This table covers 9 films that contain zinc. For each of them it gives the ionisation energy, band gap and electron affinity. The values come from WC calculations run in SIESTA 5.4.2. The geometries come from a prior relaxation with PBE.

| crystal | crystal structure | film | ionisation energy (eV) | band gap (eV) | electron affinity (eV) |
|---|---|---|---|---|---|
| ZnBi(010) | Pbca | 8.1 Å | 4.298 | 0.26 | 4.0 |
| CdZnS2(11-20) | R3m | 6.0 Å | 6.020 | 2.22 | 3.8 |
| ZnGeAsP(11-20) | R3m | 4.0 Å | 5.451 | 1.13 | 4.3 |
| MgZn2HgO4(11-20) | P3m1 | 8.4 Å | 5.274 | 0.84 | 4.4 |
| ZnAlInO4(11-20) | R3m | 8.2 Å | 6.034 | 1.65 | 4.4 |
| MgZnO2(11-20) | P3m1 | 9.9 Å | 5.550 | 2.09 | 3.5 |
| Mg3ZnO4(11-20) | P3m1 | 6.6 Å | 5.404 | 2.47 | 2.9 |
| Mg2ZnO3(010) | Immm | 8.6 Å | 5.019 | 2.58 | 2.4 |
| Zn5Te3Se2(11-20) | R3m | 4.3 Å | 5.596 | 2.73 | 2.9 |

In most pairs of crystals, the one with the larger electron affinity has the smaller band gap. ZnAlInO4(11-20) does not fit this pattern when set beside ZnBi(010). Its electron affinity is larger, 4.4 eV against 4.0 eV. Its band gap is larger, 1.65 eV against 0.26 eV.